For 13 crystals with the half-Heusler structure, the density and mean nearest-neighbour distance were calculated with PBEsol using VASP, and the results are given below.

| crystal | density (g/cm³) | mean nearest-neighbour distance (Å) |
|---|---|---|
| BaIBr | 4.6 | 3.44 |
| AlInC | 5.3 | 2.50 |
| LiAgSe | 5.5 | 2.66 |
| CeSeO | 6.5 | 2.70 |
| LiTbSn | 6.8 | 2.83 |
| ScPdSn | 7.1 | 2.74 |
| ScCoTe | 7.2 | 2.59 |
| MgHgSb | 7.3 | 2.95 |
| ErCuSn | 8.9 | 2.77 |
| ZrInAu | 10.1 | 2.78 |
| LuNiBi | 11.7 | 2.73 |
| TiPtPb | 12.2 | 2.71 |
| TaFeBi | 13.7 | 2.60 |

Of all entries, TaFeBi has the highest density, at 13.7 g/cm³, and BaIBr the lowest, at 4.6 g/cm³. Within this set of crystals, the mean nearest-neighbour distance cannot be inferred from the density, since no clear connection between the two is present.